Computed outward shift of the neighbours, maximum shift of a host atom and defect formation energy for point defects in crystals that contain antimony

The outward shift of the neighbours, maximum shift of a host atom and defect formation energy of 13 point defects in crystals that contain antimony were calculated with PET-OMat-S in UPET 0.3.1, and the results are collected in the following table.

```
crystal	crystal structure	defect	mean outward shift of neighbours (Å)	max. shift of a host atom (Å)	defect formation energy (eV)
Ga3Sb2As	P3m1	As vacancy, cell of 23 atoms	-0.17	0.89	2.44
AlGa4Sb5	R3m	Ga-on-Sb antisite (site 5 of 5), cell of 30 atoms	-0.15	0.18	1.18
Al6SbAs4P	P3m1	As vacancy (site 3 of 4), cell of 47 atoms	-0.15	0.37	3.74
Au5Sb	R32	Sb vacancy, cell of 23 atoms	-0.10	0.12	0.62
In6SbAs2P3	Cm	P-on-As antisite (site 2 of 2), cell of 24 atoms	-0.06	0.07	0.07
Nb3Sb	P4_2/mmc	Nb-on-Sb antisite, −2.4% biaxial strain in the (001) plane, cell of 32 atoms	-0.02	0.04	0.36
Mg3Sb2	P-3m1	Sb vacancy, −1.5% biaxial strain in the (0001) plane, cell of 44 atoms	-0.01	0.56	0.77
LaFe4Sb12	Im-3	Fe vacancy, cell of 33 atoms	-0.01	0.06	1.36
Sb4Te3S3	–	Sb vacancy (next to 4 S and 2 Te), sheet, cell of 19 atoms	0.00	0.60	1.64
GeSb2Te4	R-3m	Te-on-Sb antisite, cell of 28 atoms	0.05	0.20	-0.14
In2SbAs	R3m	In-on-As antisite (site 1 of 2), cell of 32 atoms	0.12	0.15	1.53
Al6SbAs3P2	Cm	Sb-on-Al antisite (site 2 of 4), cell of 36 atoms	0.24	0.32	2.25
Al2InSb3	I-4m2	Sb-on-Al antisite, cell of 30 atoms	0.26	0.26	1.37
```

- The largest outward shift of the neighbours in the table belongs to the Sb-on-Al antisite in Al2InSb3 (0.26 Å), the smallest outward shift of the neighbours to the As vacancy in Ga3Sb2As (−0.17 Å).
- Neither a rising nor a falling trend of the defect formation energy with the outward shift of the neighbours can be identified in these data.
- The 3 crystals that contain indium have a mean outward shift of the neighbours of 0.11 Å, compared with −0.03 Å for the others.

The defects are neutral, and their energies refer to atoms exchanged with the pure elements.